Listed are 13 crystals that contain hafnium and their volume per atom, transverse speed of sound and Poisson's ratio. The calculations used MACE-MPA-0 and were carried out in MACE. The mean atomic mass is taken from the formula of each crystal. It is not a result of the calculations.

```
crystal        structure  volume per atom (Å³)  mean atomic mass (u)  transverse speed of sound (km/s)  Poisson's ratio
ZrHf2VO8            C2/m                  10.7                    52                              3.32            0.334
HfTiN2            P4/nmm                  10.8                    64                              3.74            0.278
ZrHfVN3             Imm2                  11.2                    60                              3.72            0.281
HfO2              P2_1/c                  11.8                    70                              3.05            0.305
Hf2TaNbC4         P4/mmm                  11.9                    85                              4.24            0.223
Zr2HfSiO8           Pmmm                  11.9                    43                              3.28            0.360
Zr2Hf3CN4           Immm                  12.0                    79                              3.81            0.261
Hf4TiSi2SnO16      P-4m2                  12.0                    50                              3.06            0.356
MgHfO3              Cmce                  12.4                    50                              3.25            0.253
ZrHfCO               R3m                  12.5                    74                              3.24            0.291
Zr3HfSi2C2            Pm                  14.6                    67                              3.32            0.268
ZrHf3Si4          Cmc2_1                  17.2                    92                              3.41            0.229
Hf3Pt              Pm-3n                  19.7                   183                              1.23            0.417
```

Hf2TaNbC4 has the highest transverse speed of sound in the table, 4.24 km/s. The lowest transverse speed of sound belongs to Hf3Pt, at 1.23 km/s. In most pairs of crystals, the one with the higher Poisson's ratio has the lower transverse speed of sound. Not every crystal fits. ZrHfVN3 has the higher Poisson's ratio (0.281, against 0.253 for MgHfO3) but the higher transverse speed of sound (3.72 km/s, against 3.25 km/s). Likewise, Zr2HfSiO8 has a higher Poisson's ratio than HfO2 (0.360 against 0.305), while its transverse speed of sound is higher (3.28 km/s against 3.05 km/s).